## Films that contain carbon: surface energy, density of states near the Fermi level and work function

Here we have 10 films that contain carbon, and for each one the table lists the surface energy, density of states near the Fermi level and work function, which we calculated with PBE in SIESTA 5.4.2.

\begin{tabular}{lrrrrr}
\hline
crystal & crystal structure & film & surface energy (J/m²) & DOS within 0.2 eV of the Fermi level (states/eV per atom) & work function (eV) \\
\hline
Zr2CN(11-20) & R-3m & 8.2 Å & 3.038 & 0.27 & 2.63 \\
HfNbC2(11-20) & P-6m2 & 9.6 Å & 3.446 & 0.61 & 3.20 \\
Zr2HfMoC4(010) & Cm & 4.9 Å & 3.128 & 0.45 & 3.23 \\
TaC(001) & rock salt & 17.9 Å & 1.615 & 0.33 & 3.38 \\
TaNb2C3(001) & Immm & 19.0 Å & 3.077 & 0.39 & 3.65 \\
ZrTiC2(110) & P4/mmm & 9.1 Å & 1.567 & 0.17 & 3.73 \\
YNi2B2C(100) & I4/mmm & 7.1 Å & 2.345 & 0.49 & 3.74 \\
SiGePbC(11-20) & R3m & 5.8 Å & 0.929 & 0.54 & 4.41 \\
V2BC(110) & P4/mmm & 6.3 Å & 1.502 & 0.28 & 4.47 \\
SnGeSiC(11-20) & R3m & 5.6 Å & 1.099 & 0.51 & 4.65 \\
\hline
\end{tabular}

For surface energy, the two ends are HfNbC2(11-20) at 3.446 J/m² and SiGePbC(11-20) at 0.929 J/m². Now compare surface energy with work function: crystals with a higher surface energy mostly have a smaller work function.

Against the trend, Zr2HfMoC4(010) has a higher surface energy than Zr2CN(11-20), 3.128 J/m² against 3.038 J/m², and a work function that is larger, 3.23 eV against 2.63 eV. So two crystals can match in surface energy and still differ in work function: Zr2CN(11-20) and TaNb2C3(001) have 3.038 J/m² and 3.077 J/m², but 2.63 eV and 3.65 eV.